For 8 crystals of two elements, the minimum direct gaps were calculated with LDA, using CP2K. The results are collected in the table that follows. The geometries were not optimised in these calculations but taken from an earlier relaxation with PBE. Unlike the other columns, the mean atomic mass was not calculated but derived from each formula.

| crystal | mean atomic mass (u) | minimum direct gap (eV) |
|---|---|---|
| SiGe (zinc blende) | 50 | 1.4 |
| Y2O3 (P-3m1) | 45 | 4.3 |
| ZrO2 (I4_1/amd) | 41 | 3.9 |
| NiO2 (Fd-3m) | 30 | 1.1 |
| TiO2 (Pbcn) | 27 | 2.5 |
| Na2S (Pnma) | 26 | 1.9 |
| AlN (P6_3/mmc) | 20 | 3.4 |
| Si3N4 (Fd-3m) | 20 | 3.2 |

Knowing the minimum direct gap of one of these crystals says little about its mean atomic mass. Of all the entries, Y2O3 shows the largest minimum direct gap and NiO2 the smallest: 4.3 eV against 1.1 eV.